# Oxygen vacancies in crystals that contain oxygen compared by maximum gap near the Fermi level, defect formation energy and outward shift of the neighbours

Below are the maximum gap near the Fermi level, defect formation energy and outward shift of the neighbours of 9 oxygen vacancies in crystals that contain oxygen, all calculated in the unnamed code at the PBE level.

| crystal | crystal structure | defect | max. gap near the Fermi level (eV) | defect formation energy (eV) | mean outward shift of neighbours (Å) |
|---|---|---|---|---|---|
| YScTa2O8 | P2 | O vacancy (next to 1 Sc, 1 Ta and 1 Y), cell of 23 atoms | 2.93 | 6.705 | -0.018 |
| Al5HO8 | P6_3mc | O vacancy (site 4 of 4), cell of 27 atoms | 3.58 | 6.652 | -0.060 |
| La2Lu2Y2O9 | P3m1 | O vacancy (next to 3 La, 3 Lu and 6 O), cell of 44 atoms | 2.07 | 6.075 | 0.023 |
| Si2N2O | Cmc2_1 | O vacancy, cell of 39 atoms | 4.43 | 5.452 | -0.239 |
| B3BiO6 | C2 | O vacancy (site 2 of 3), cell of 29 atoms | 2.84 | 4.635 | -0.076 |
| HfTiGe2O8 | Immm | O vacancy (next to 1 Ge, 1 Hf and 1 Ti), cell of 35 atoms | 1.29 | 4.376 | -0.118 |
| SiGeN2O | Cm | O vacancy, −1.5% biaxial strain in the (001) plane, cell of 34 atoms | 3.55 | 3.872 | -0.259 |
| MgZn2O3 | Cm | O vacancy (site 4 of 6), cell of 35 atoms | 1.89 | 3.719 | -0.182 |
| Ba2BiSbCl2O4 | Amm2 | O vacancy, cell of 29 atoms | 1.74 | 3.716 | -0.144 |

Where the defect formation energy is higher, the outward shift of the neighbours tends to be larger too. The trend fails for the O vacancy in Si2N2O against the O vacancy in HfTiGe2O8. With the higher defect formation energy (5.452 eV against 4.376 eV), the O vacancy in Si2N2O has the smaller outward shift of the neighbours (-0.239 Å against -0.118 Å). The defect formation energy ranges from 3.716 eV for the O vacancy in Ba2BiSbCl2O4 to 6.705 eV for the O vacancy in YScTa2O8. The defects are neutral, and their energies are for atoms exchanged with the pure elements.